### Table of density and mean nearest-neighbour distance for crystals that contain scandium

Listed in this table are 19 crystals that contain scandium, together with their density and mean nearest-neighbour distance. All values were calculated with MACE-MPA-0 using MACE 0.3.16.

```
crystal             density (g/cm³)  mean nearest-neighbour distance (Å)
CaMg4Sc (F-43m)                1.94                                3.182
Sc2BC2 (I4/mmm)                3.55                                1.770
ScInS3 (P6_3/mmc)              3.63                                2.558
ScTiSO6 (P312)                 3.97                                1.806
Sc2TiAlO6 (P4/mmm)             4.04                                1.989
ScAlN2 (Fd-3m)                 4.14                                2.129
ScCr2CuS4 (P4/mmm)             4.17                                2.361
Sc2NbSbO8 (Cm)                 4.23                                1.964
ScAgPBr (R3m)                  4.41                                2.618
LaSc2BO6 (R32)                 4.53                                1.806
Sc5GaN6 (C2/m)                 4.67                                2.222
YScGa2O6 (P2_1/c)              5.04                                1.931
Sc2AlInN4 (Pmm2)               5.38                                2.178
Sc3BiO6 (R-3)                  5.57                                2.110
La2ScAl3O9 (P-3m1)             5.70                                2.025
Sc3In2N5 (I4/mmm)              5.95                                2.252
Sc2RuBiO6 (R3)                 6.41                                2.084
ScBiO3 (R32)                   6.94                                2.192
ScHfCu2 (P4/mmm)               8.51                                2.793
```

Of the crystals in the table, CaMg4Sc has the largest mean nearest-neighbour distance, at 3.182 Å, and Sc2BC2 the smallest, at 1.770 Å. The mean nearest-neighbour distance and the density do not appear to be related in any systematic way here. Calculations of this kind do not show whether all of these crystals can be made, and some of them exist only on paper.